### Calculated mean nearest-neighbour distance and net spin moment per atom, sheets that contain vanadium

The mean nearest-neighbour distance and net spin moment per atom given here for 18 sheets that contain vanadium came from PBEsol calculations run in VASP 6.6.1.

```
crystal     mean nearest-neighbour distance (Å)  net moment per atom (μB)
VMoTeS3                                    2.40                      0.00
VFeTe2S2                                   2.37                      0.05
Hf4VSnS12                                  2.47                      0.06
Zr3VS8                                     2.45                      0.08
VSnSe2S2                                   2.43                      0.10
Zr2VWSe8                                   2.55                      0.10
VPtTe2Se2                                  2.51                      0.14
VSbTeSe3                                   2.56                      0.15
ZrVS4                                      2.40                      0.16
TaVSe2S2                                   2.42                      0.17
VPtSe4                                     2.50                      0.19
VPS4                                       2.11                      0.32
V2TeSe2                                    2.52                      0.48
V2FeO6                                     1.91                      0.49
VCr2CoCl12                                 2.28                      0.50
VCrBr5Cl                                   2.43                      0.62
VCrF6                                      1.92                      0.62
VMn2SbS5                                   2.49                      1.23
```

Of all entries, VMn2SbS5 had the largest net spin moment per atom, at 1.23 μB, and VMoTeS3 the smallest, at 0.00 μB. Knowing the mean nearest-neighbour distance of a crystal here gave no clear indication of its net spin moment per atom.

With almost equal mean nearest-neighbour distances, 2.51 Å for VPtTe2Se2 and 2.49 Å for VMn2SbS5, the two crystals still differed clearly in net spin moment per atom: 0.14 μB against 1.23 μB. The mean net spin moment per atom was 0.58 μB for the 3 crystals that contain chromium and 0.25 μB for the rest.